## Calculated distance to the site's neighbours and change in volume per atom of point defects in crystals that contain aluminium

We report the distance to the site's neighbours and change in volume per atom of 10 point defects in crystals that contain aluminium. The values were obtained from PET-OMat-S calculations in UPET.

| crystal | crystal structure | defect | mean distance to neighbours (Å) | change in volume (%) |
|---|---|---|---|---|
| Sc2Al | P6_3/mmc | 25% In | 3.1363 | 2.4 |
| TiNbAl6 | C2/m | In-doped, cell of 24 atoms | 2.8918 | 1.8 |
| CsAlO2 | Fd-3m | Zn-doped, cell of 32 atoms | 1.9524 | 1.7 |
| AlIn2Sb3 | I-4m2 | Cd-doped, cell of 30 atoms | 2.8550 | 1.0 |
| Al2SbAs | P-4m2 | 5% Hg | 2.7329 | 0.9 |
| ZnAl2Se4 | Ama2 | 12.5% As | 2.4939 | 0.7 |
| Al2SbP | P-4m2 | Ge-doped, cell of 32 atoms | 2.5569 | 0.0 |
| AlGaPN | Pm | 16.7% C | 2.0178 | -0.1 |
| AlPO4 | I-4 | Si-doped, −1% biaxial strain in the (001) plane, cell of 48 atoms | 1.6293 | -0.3 |
| MnAlO3 | P-1 | Zn-doped, cell of 30 atoms | 2.0758 | -0.6 |

Crystals with a larger change in volume per atom tend to have a larger distance to the site's neighbours as well. Zn-doped CsAlO2 and Ge-doped Al2SbP run against this tendency. Zn-doped CsAlO2 has the larger change in volume per atom of the two (1.7 % against 0.0 %), yet its distance to the site's neighbours is smaller (1.9524 Å against 2.5569 Å). A mean distance to the site's neighbours of 1.8858 Å is found for the 3 crystals that contain oxygen, while the other crystals average 2.6692 Å. The distance to the site's neighbours is largest for Sc2Al with 25% In and smallest for Si-doped AlPO4.